**The minimum optical phonon frequency, mean nearest-neighbour distance and maximum zone-centre phonon frequency without LO shift of crystals of space group Pmmm**

We consider here 11 crystals of space group Pmmm, whose minimum optical phonon frequency, mean nearest-neighbour distance and maximum zone-centre phonon frequency without LO shift were computed with PET-OMAD-S in UPET 0.3.1 and are listed in the table that follows.

| crystal | min. optical phonon at Γ (cm⁻¹) | mean nearest-neighbour distance (Å) | max. phonon at Γ, no LO shift (cm⁻¹) |
|---|---|---|---|
| ZrHf2MoSi4 | −132.0 | 2.628 | 378.60 |
| Hf2NbMoSi4 | −100.2 | 2.583 | 371.56 |
| ZrTaSi2 | −97.5 | 2.647 | 401.69 |
| Ba2AuSbS4 | −90.9 | 2.716 | 297.94 |
| ZrNbSi2 | −86.7 | 2.655 | 397.83 |
| ZrVSi2 | −74.0 | 2.642 | 407.68 |
| Al3CuPtRh | −65.2 | 2.458 | 375.27 |
| LiLaPbP2 | −54.4 | 2.683 | 341.86 |
| Ti3TaSi2Ge2 | −40.6 | 2.590 | 377.18 |
| Hf2NbWGe8 | 92.9 | 2.745 | 229.64 |
| ZrTiH2 | 162.0 | 1.909 | 1362.92 |

- No crystal in the table exceeds ZrTiH2 in minimum optical phonon frequency (162.0 cm⁻¹), and none falls below ZrHf2MoSi4 (−132.0 cm⁻¹).
- No evident connection between the minimum optical phonon frequency and the mean nearest-neighbour distance emerges from these values.
- The 6 crystals that contain silicon have a mean minimum optical phonon frequency of −88.5 cm⁻¹, the remainder one of 8.9 cm⁻¹.

In the table of phonon frequencies, a negative value denotes an imaginary frequency, which indicates that the structure is not stable in this form.